**Calculated change in volume per atom and distance to the site's neighbours across hydrogen-doped crystals**

We computed change in volume per atom and distance to the site's neighbours with PET-MAD-S 1.6 in UPET for 8 hydrogen-doped crystals, and the table gives the results.

| crystal | crystal structure | defect | change in volume (%) | mean distance to neighbours (Å) |
|---|---|---|---|---|
| Zr4Al2CN | P-3m1 | H-doped, cell of 32 atoms | -0.345 | 2.354 |
| TiN | rock salt | H-doped, cell of 32 atoms | -0.376 | 2.153 |
| WN | WC type | H-doped, cell of 36 atoms | 0.063 | 2.136 |
| Si7C | R3m | H-doped, cell of 32 atoms | 4.838 | 1.508 |
| NbN | NiAs type | H-doped, cell of 36 atoms | -0.399 | 2.192 |
| ZrHf2N2 | R3m | H-doped, cell of 35 atoms | -0.009 | 2.338 |
| Ti2N | I4_1/amd | H-doped, cell of 30 atoms | -0.417 | 2.094 |
| ReW3O12 | P4/mmm | H-doped, cell of 32 atoms | -0.386 | 1.923 |

Looking at the distance to the site's neighbours, H-doped Zr4Al2CN sits at the top with 2.354 Å, while H-doped Si7C is at the bottom with 1.508 Å. The change in volume per atom and the distance to the site's neighbours appear to vary independently across this table.